### Films that contain indium: mean nearest-neighbour distance and surface energy

We calculated the mean nearest-neighbour distance and surface energy of 20 films that contain indium with PET-OMat-S, using UPET 0.3.1, and collected the results in the table below.

| crystal | crystal structure | film | mean nearest-neighbour distance (Å) | surface energy (J/m²) |
|---|---|---|---|---|
| MgIn(110) | P4/mmm | 14.0 Å | 3.145 | 0.5 |
| InHg(11-20) | R-3m | 11.1 Å | 3.080 | 0.3 |
| InAg3(100) | I4/mmm | 4.2 Å | 2.911 | 0.7 |
| Cs2NaInCl6(110) | Fm-3m | 11.1 Å | 2.781 | 0.2 |
| GaIn2Sb3(11-20) | P3m1 | 6.8 Å | 2.778 | 0.4 |
| InAuTe2(11-20) | P3m1 | 9.3 Å | 2.739 | 0.1 |
| In2Ir(110) | antifluorite | 8.9 Å | 2.727 | 0.9 |
| Ga2InSb3(11-20) | P3m1 | 6.6 Å | 2.717 | 0.4 |
| Al4InSb5(11-20) | R3m | 4.4 Å | 2.665 | 0.4 |
| InPd2Sb(100) | Pmn2_1 | 5.9 Å | 2.660 | 0.8 |
| In3SbP2(100) | I-4m2 | 6.5 Å | 2.629 | 0.5 |
| La2InNi2(101) | P4/mbm | 3.5 Å | 2.605 | 1.0 |
| GaIn2As3(100) | Imm2 | 8.4 Å | 2.548 | 0.5 |
| In2TeC(11-20) | R3m | 5.9 Å | 2.349 | 0.5 |
| YSc2In2N5(110) | I4mm | 7.0 Å | 2.251 | 0.8 |
| In2PN(11-20) | P3m1 | 5.8 Å | 2.232 | 0.5 |
| Sc3In2N5(100) | C2/m | 14.0 Å | 2.206 | 2.1 |
| Ga3InC3(11-20) | P-6m2 | 8.6 Å | 1.992 | 1.2 |
| Al5InN6(010) | C2/m | 13.3 Å | 1.985 | 3.1 |
| InBPN(11-20) | R3m | 8.5 Å | 1.771 | 0.9 |

- On the whole, the mean nearest-neighbour distance goes down as the surface energy goes up: where the surface energy is higher, the mean nearest-neighbour distance is mostly smaller.
- The trend does not hold for In2Ir(110) and In2TeC(11-20). The surface energy is 0.9 J/m² for In2Ir(110) and 0.5 J/m² for In2TeC(11-20), while the mean nearest-neighbour distance is 2.727 Å for In2Ir(110), which is larger than the 2.349 Å of In2TeC(11-20).
- InAg3(100) is another exception: its surface energy is higher than that of Al4InSb5(11-20) (0.7 J/m² against 0.4 J/m²), yet its mean nearest-neighbour distance is larger (2.911 Å against 2.665 Å).